# Calculated minimum direct gaps of crystals that contain titanium

Calculated values of minimum direct gaps for 9 crystals that contain titanium are collected in the table. The calculations used PBEsol in Elk. All structures come from an earlier relaxation with r2SCAN, a different method. Only the formula is needed for the mean atomic mass, so this column is not a calculated result.

```
crystal,structure,minimum direct gap (eV),mean atomic mass (u)
TiGe,zinc blende,0.2,60
TiIrSb,half-Heusler,1.7,121
TiCoSb,half-Heusler,1.8,76
BaTiO3,cubic perovskite,1.9,47
SrTiO3,I4/mcm,1.9,37
BaTiO3,P4mm,2.2,47
SrTiO3,P4mm,2.3,37
HfTiO4,P-4m2,2.4,48
MgTiO3,P4mm,3.2,24
```

At the top of the range, MgTiO3 reaches a minimum direct gap of 3.2 eV. At the bottom stands TiGe with 0.2 eV. Crystals with a higher mean atomic mass mostly have a smaller minimum direct gap, though not without exceptions. HfTiO4 runs against this: its mean atomic mass is higher than that of SrTiO3 (I4/mcm) (48 u against 37 u), yet its minimum direct gap, 2.4 eV, is larger than the 1.9 eV of SrTiO3 (I4/mcm).